Calculated values of the distance to the site's neighbours and substitution energy for 9 phosphorus-doped crystals are summarized below. The calculations used rev-vdW-DF2 as implemented in Quantum ESPRESSO.

```
crystal     crystal structure                     defect  mean distance to neighbours (Å)  substitution energy (eV)
WMoTe3S                  P3m1  P-doped, cell of 24 atoms                             2.45                      1.17
TaWSe4                  P-6m2  P-doped, cell of 24 atoms                             2.44                      1.30
PdPtSe4                P2_1/c  P-doped, cell of 24 atoms                             2.37                     −0.14
Mo2Te3S                  P3m1  P-doped, cell of 24 atoms                             2.45                      1.17
Pt3Se5S                    Cm  P-doped, cell of 27 atoms                             2.42                      0.22
WMo3Te6Se2              P-6m2  P-doped, cell of 36 atoms                             2.43                      0.92
WS2                  P6_3/mmc  P-doped, cell of 24 atoms                             2.43                      1.84
TaWS4                   P-6m2  P-doped, cell of 24 atoms                             2.46                      2.19
Mo2Te3Se                 P3m1  P-doped, cell of 24 atoms                             2.43                      0.89
```

The largest distance to the site's neighbours in the table belongs to P-doped TaWS4 (2.46 Å), and the smallest to P-doped PdPtSe4 (2.37 Å). As a rule, though not without exceptions, the crystals with the larger distances to the site's neighbours also show the higher substitution energies. An example that departs from the trend is P-doped WMoTe3S. Its distance to the site's neighbours of 2.45 Å lies above the 2.43 Å of P-doped WS2, yet its substitution energy is lower: 1.17 eV against 1.84 eV. Taking only the 5 crystals that contain selenium, the mean distance to the site's neighbours comes to 2.42 Å. Over all other entries it is 2.45 Å. Defect energies are for neutral defects, with atoms exchanged with the pure elements.